Band gap, effective hole mass, volume per atom and effective electron mass of crystals of space group P4/mmm

These 8 crystals of space group P4/mmm are listed with their band gap, effective hole mass, volume per atom and effective electron mass, which we calculated with PBEsol in VASP.

```json
[
  {"crystal": "NaInICl", "band gap (eV)": 0.81, "hole mass (mₑ)": 0.1, "volume per atom (Å³)": 33.170, "electron mass (mₑ)": 0.187},
  {"crystal": "HfSn3O6", "band gap (eV)": 1.76, "hole mass (mₑ)": 0.4, "volume per atom (Å³)": 13.552, "electron mass (mₑ)": 0.249},
  {"crystal": "Na3I2Br", "band gap (eV)": 2.05, "hole mass (mₑ)": 0.7, "volume per atom (Å³)": 29.417, "electron mass (mₑ)": 0.261},
  {"crystal": "LiCuCl2", "band gap (eV)": 1.36, "hole mass (mₑ)": 1.8, "volume per atom (Å³)": 15.856, "electron mass (mₑ)": 0.330},
  {"crystal": "LaTi2AgO6", "band gap (eV)": 1.83, "hole mass (mₑ)": 1.4, "volume per atom (Å³)": 11.564, "electron mass (mₑ)": 0.606},
  {"crystal": "HfSnSO2", "band gap (eV)": 0.62, "hole mass (mₑ)": 0.1, "volume per atom (Å³)": 16.840, "electron mass (mₑ)": 0.118},
  {"crystal": "MgCdF4", "band gap (eV)": 3.78, "hole mass (mₑ)": 2.0, "volume per atom (Å³)": 11.585, "electron mass (mₑ)": 0.445},
  {"crystal": "KScSn2O6", "band gap (eV)": 1.47, "hole mass (mₑ)": 1.5, "volume per atom (Å³)": 12.795, "electron mass (mₑ)": 0.232}
]
```

Sort by effective electron mass and the band gap mostly climbs along, though a few crystals step out of line. The trend fails for LiCuCl2 and HfSn3O6. LiCuCl2 leads in effective electron mass, 0.330 mₑ to 0.249 mₑ, and yet its band gap of 1.36 eV is smaller than the 1.76 eV of HfSn3O6.